**Density of states near the Fermi level and work function across films with (100) faces**

So we have 9 films with (100) faces. For each, the table shows the density of states near the Fermi level and work function, calculated with PBE+rVV10L. The code was VASP. Structures first, then these numbers. The structures were relaxed with PBE.

| crystal | crystal structure | film | DOS within 0.2 eV of the Fermi level (states/eV per atom) | work function (eV) |
|---|---|---|---|---|
| WP(100) | Pnma | 11.5 Å | 0.494 | 5.0 |
| Fe2Co3Pt(100) | – | 8 Å, Pt at the surface | 1.067 | 5.0 |
| PtGe(100) | Pnma | 8.7 Å | 0.452 | 4.9 |
| CrFeBP(100) | Pmn2_1 | 6.8 Å | 0.692 | 4.8 |
| Al2NiPt(100) | Pmn2_1 | 6.2 Å | 0.463 | 4.8 |
| Al4CuRu(100) | P4/nmm | 4.1 Å | 0.606 | 4.4 |
| SrPd2As2(100) | I4/mmm | 4.4 Å | 0.447 | 3.9 |
| TiMo(100) | Cmmm | 4.8 Å | 1.390 | 3.6 |
| HfTiN(100) | Pmn2_1 | 7.9 Å | 0.855 | 3.3 |

Sort by the work function and look at the density of states near the Fermi level. It jumps around. No clear relation. Split the table. The 3 crystals that contain platinum have a mean work function of 4.9 eV. The others have 4.2 eV.